# Crystals that contain copper: calculated shear modulus, Poisson's ratio and longitudinal speed of sound

For 10 crystals that contain copper we collect here the shear modulus, Poisson's ratio and longitudinal speed of sound, obtained from calculations with SevenNet-0 in SevenNet. The mean atomic mass column needs no calculation, since it is fixed by the formula of each crystal.

| crystal | shear modulus (GPa) | Poisson's ratio | mean atomic mass (u) | longitudinal speed of sound (km/s) |
|---|---|---|---|---|
| AlCuPt (P3m1) | 30.0 | 0.4077 | 95.20 | 4.18 |
| AlInCo2Cu2 (P3m1) | 41.3 | 0.3579 | 64.46 | 4.92 |
| Cu2AgRu (P3m1) | 23.8 | 0.4053 | 84.01 | 3.88 |
| Co2Cu4PdPt (P4mm) | 45.3 | 0.3636 | 84.19 | 4.36 |
| ScInCu2O4 (P-3m1) | 32.9 | 0.3822 | 43.86 | 5.69 |
| Mg4CuSe5 (I4/mmm) | 28.5 | 0.2975 | 55.56 | 4.67 |
| InCuW2O8 (P2) | 33.6 | 0.3610 | 56.17 | 4.50 |
| Al2CuPt (P3m1) | 21.5 | 0.4146 | 78.15 | 4.14 |
| ZnCuSe2 (R3m) | 12.5 | 0.4031 | 71.72 | 3.80 |
| NiCu5AgPt (Pmm2) | 42.4 | 0.3728 | 84.92 | 4.37 |

In this set, no crystal exceeds Al2CuPt in Poisson's ratio (0.4146), and none falls below Mg4CuSe5 (0.2975). Crystals with a higher Poisson's ratio mostly show a lower longitudinal speed of sound, even if a few do not follow this pattern. A counterexample is provided by ScInCu2O4 and InCuW2O8. With a Poisson's ratio of 0.3822, ScInCu2O4 lies above InCuW2O8 at 0.3610, but its longitudinal speed of sound, at 5.69 km/s, is higher than the 4.50 km/s found for InCuW2O8.